## Table of maximum shift of a host atom and maximum gap near the Fermi level for point defects in crystals that contain gallium

The table lists the maximum shift of a host atom and maximum gap near the Fermi level of 9 point defects in crystals that contain gallium. All values were calculated with PBEsol in VASP 6.6.1.

<table>
<tr><th>crystal</th><th>crystal structure</th><th>defect</th><th>max. shift of a host atom (Å)</th><th>max. gap near the Fermi level (eV)</th></tr>
<tr><td>Al4GaP5</td><td>R3m</td><td>Ga-on-Al antisite (site 4 of 4), cell of 30 atoms</td><td>0.0</td><td>1.4</td></tr>
<tr><td>GaAlP2</td><td>R3m</td><td>Ga-on-Al antisite (site 1 of 2), −2.4% biaxial strain in the (0001) plane, cell of 32 atoms</td><td>0.0</td><td>1.1</td></tr>
<tr><td>Ga2AsP</td><td>R3m</td><td>F interstitial, cell of 29 atoms</td><td>0.1</td><td>1.0</td></tr>
<tr><td>Ga3InN4</td><td>P3m1</td><td>N vacancy (site 2 of 4), cell of 31 atoms</td><td>0.1</td><td>1.1</td></tr>
<tr><td>GaCuO2</td><td>P6_3/mmc</td><td>Ga vacancy, cell of 31 atoms</td><td>0.1</td><td>1.1</td></tr>
<tr><td>GaInO3</td><td>R32</td><td>In-on-Ga antisite, cell of 40 atoms</td><td>0.2</td><td>1.6</td></tr>
<tr><td>GaAlN2</td><td>Cm</td><td>Ga vacancy (site 2 of 3), cell of 35 atoms</td><td>0.2</td><td>2.2</td></tr>
<tr><td>AlGaCu2O4</td><td>P-3m1</td><td>O vacancy (next to 1 Cu and 3 Ga), cell of 31 atoms</td><td>0.3</td><td>1.7</td></tr>
<tr><td>V3Ga3N8</td><td>Pm</td><td>H interstitial, cell of 29 atoms</td><td>0.5</td><td>0.7</td></tr>
</table>

The maximum gap near the Fermi level was largest for the Ga vacancy in GaAlN2 and smallest for the H interstitial in V3Ga3N8, with values of 2.2 eV and 0.7 eV. No clear connection between the maximum gap near the Fermi level and the maximum shift of a host atom appeared in these data. Of the crystals in the table, 4 contain aluminium. Their mean maximum gap near the Fermi level was 1.6 eV, against 1.1 eV for the others.